The following table presents calculated values of the mean nearest-neighbour distance, formation energy and density for 9 crystals that contain titanium. The calculations were performed in VASP 6.6.1 with PBE. The mean atomic mass listed in the table is not a result of the calculations but follows directly from the chemical formula.

| crystal | mean nearest-neighbour distance (Å) | formation energy (eV/atom) | mean atomic mass (u) | density (g/cm³) |
|---|---|---|---|---|
| TiVO4 (Cmcm) | 1.78 | -2.63 | 27.1 | 3.6 |
| TiGaO3 (cubic perovskite) | 2.10 | -1.92 | 33.1 | 4.7 |
| Ti2NbMoSi8 (Pmm2) | 2.51 | -0.41 | 42.4 | 4.9 |
| TiAl2Mo (P4/mmm) | 2.76 | -0.23 | 49.4 | 5.2 |
| Ti2ZnCdSe2C2 (Pmm2) | 2.17 | -0.15 | 56.9 | 5.0 |
| Hf2TiNbN4 (Pmn2_1) | 2.20 | -1.53 | 69.2 | 10.5 |
| Hf2TiC2N (P-3m1) | 2.25 | -1.26 | 73.8 | 10.6 |
| TiMo7 (Im-3m) | 2.73 | -0.08 | 89.9 | 9.5 |
| TiAlRhIr (P4mm) | 2.65 | -0.91 | 92.5 | 10.6 |

A tendency can be observed for the density to be higher in crystals whose mean atomic mass is higher, though not without exceptions. The tendency does not hold for Ti2ZnCdSe2C2 and TiAl2Mo. The mean atomic mass is 56.9 u for Ti2ZnCdSe2C2 and 49.4 u for TiAl2Mo, but the density of Ti2ZnCdSe2C2, 5.0 g/cm³, is lower than the 5.2 g/cm³ of TiAl2Mo. Since density is the mean atomic mass divided by the volume per atom, heavier atoms can be offset by a larger volume. This is the case for Ti2ZnCdSe2C2, whose volume per atom of 18.9 Å³ exceeds the 15.7 Å³ of TiAl2Mo, so that Ti2ZnCdSe2C2 is the less dense crystal.